For 7 crystals of space group P4/mmm that contain oxygen, the lattice parameter a, density and band gap were calculated with MS-PBEl in VASP, and the results are collected in the following table.

```
crystal     a (Å)  density (g/cm³)  band gap (eV)
BaFe2SnO6  3.9101              6.5           0.00
Ba2ZrTiO6  4.1409              6.0           2.15
BaGa2SnO6  3.9400              6.9           0.00
NaSr2AuO4  5.9568              6.2           1.87
CeSnO4     3.7419              7.2           0.95
Sr2LiAuO4  5.7510              6.4           1.70
BaSc2SnO6  4.1451              5.2           0.00
```

Crystals with a larger lattice parameter a tend to have a lower density. The tendency does not hold for NaSr2AuO4 and BaSc2SnO6. Here NaSr2AuO4 has the larger lattice parameter a (5.9568 Å, against 4.1451 Å for BaSc2SnO6), but its density, 6.2 g/cm³, is higher than the 5.2 g/cm³ found for BaSc2SnO6.

When the 4 crystals that contain tin are taken separately, their lattice parameters a average 3.9343 Å. The other crystals average 5.2829 Å. The lattice parameter a ranges from 3.7419 Å for CeSnO4 to 5.9568 Å for NaSr2AuO4.